The table below lists the maximum zone-centre phonon frequency without LO shift and lattice parameter a of 15 crystals of space group F-43m that contain oxygen, as calculated with SevenNet-0+D3(BJ) in SevenNet.

```
crystal,"max. phonon at Γ, no LO shift (cm⁻¹)",a (Å)
SiCO4,1289.04,6.89
TiSiO4,1069.85,7.93
Li6PIO5,991.25,8.40
TaZnSbO6,969.22,7.84
TaCdSbO6,951.46,7.86
SrTaSbO6,910.96,7.91
TaPbSbO6,881.98,7.94
Mg4SiSnO8,770.80,8.37
Cd4SiSnO8,748.65,9.01
MgGa4CdO8,740.73,8.56
MgZnCo4O8,680.56,8.11
MgZnGa4O8,677.87,8.40
MgZnIn4O8,577.22,9.00
MgZnRh4O8,556.81,8.60
MgZnIr4O8,535.01,8.65
```

In general, the lattice parameter a decreases as the maximum zone-centre phonon frequency without LO shift increases, although the correspondence is not strict. Li6PIO5 departs from this tendency. Its maximum zone-centre phonon frequency without LO shift is higher than that of TaPbSbO6 (991.25 cm⁻¹ against 881.98 cm⁻¹), yet its lattice parameter a is larger (8.40 Å against 7.94 Å). The comparison of Cd4SiSnO8 with MgZnGa4O8 likewise departs from the trend. Here Cd4SiSnO8 exhibits the higher maximum zone-centre phonon frequency without LO shift (748.65 cm⁻¹ versus 677.87 cm⁻¹), yet its lattice parameter a of 9.01 Å is larger than the 8.40 Å found for MgZnGa4O8. The maximum zone-centre phonon frequency without LO shift is highest for SiCO4, at 1289.04 cm⁻¹, and lowest for MgZnIr4O8, at 535.01 cm⁻¹. Whether all of these crystals can actually be made is not something calculations of this kind reveal, and several exist only on paper.